VASP calculations with PBE gave the ionisation energy and band gap of the 12 films with (100) faces set out in the table.

```
crystal       crystal structure              film  ionisation energy (eV)  band gap (eV)
SrCaSi(100)                Pnma             8.1 Å                   2.214          0.178
CuBiSeO(100)             P4/nmm             4.0 Å                   3.918          0.435
SiGe(100)                  Pmma  11.9 Å, H-capped                   4.522          1.007
InTe(100)                I4/mcm             4.3 Å                   4.968          0.623
K4NaCl5(100)               C2/m             6.4 Å                   4.969          3.016
Al3AsN2(100)               Imm2             8.2 Å                   5.209          1.489
AlB2N3(100)               I-4m2             8.2 Å                   5.423          1.547
MgZnTe2(100)             Pmn2_1             4.5 Å                   5.813          2.817
AlGaS3(100)                C2/m             7.6 Å                   6.014          1.314
InHO2(100)               Pmn2_1             6.7 Å                   6.674          1.581
MgGeO3(100)                C2/m            11.6 Å                   6.783          1.701
HfTiO4(100)                P2_1             9.9 Å                   7.286          2.406
```

There is a general tendency in the table for a larger band gap to go with a higher ionisation energy, although it does not hold for every pair. Compare K4NaCl5(100) and AlGaS3(100). Although K4NaCl5(100) has the larger band gap (3.016 eV, with 1.314 eV for AlGaS3(100)), its ionisation energy is lower, at 4.969 eV against 6.014 eV. For ionisation energy, the extremes are HfTiO4(100) at 7.286 eV and SrCaSi(100) at 2.214 eV, the former being the highest and the latter the lowest in the set.